## Lattice parameter a, Fermi velocity and density of states near the Fermi level across a set of crystals of the CsCl type

We have now calculated the lattice parameter a, Fermi velocity and density of states near the Fermi level for 10 crystals of the CsCl type, using WC in ABINIT 10.8.3, and the results are collected in the table. The mean atomic mass in the table follows from the formula alone, so no calculation was needed for it.

| crystal | a (Å) | mean atomic mass (u) | mean Fermi velocity (×10⁵ m/s) | DOS within 0.2 eV of the Fermi level (states/eV per atom) |
|---|---|---|---|---|
| NbRu | 3.146 | 96.99 | 3.2 | 1.52 |
| TaRu | 3.147 | 141.01 | 3.1 | 1.50 |
| AgPt | 3.172 | 151.48 | 3.2 | 1.22 |
| YZn | 3.523 | 77.14 | 2.9 | 1.14 |
| YHg | 3.668 | 144.75 | 3.6 | 1.03 |
| YTl | 3.736 | 146.64 | 3.7 | 0.70 |
| AlPt | 3.067 | 111.03 | 9.4 | 0.34 |
| ZrRu | 3.239 | 96.15 | 6.2 | 0.30 |
| TiRu | 3.052 | 74.47 | 6.6 | 0.27 |
| HfRu | 3.214 | 139.78 | 6.5 | 0.22 |

On the whole, the density of states near the Fermi level goes down as the Fermi velocity goes up, although some crystals may not fit the trend. A case that breaks the pattern is NbRu next to YZn. Its Fermi velocity is higher, 3.2 ×10⁵ m/s compared with 2.9 ×10⁵ m/s, and still its density of states near the Fermi level is higher, 1.52 states/eV per atom compared with 1.14 states/eV per atom.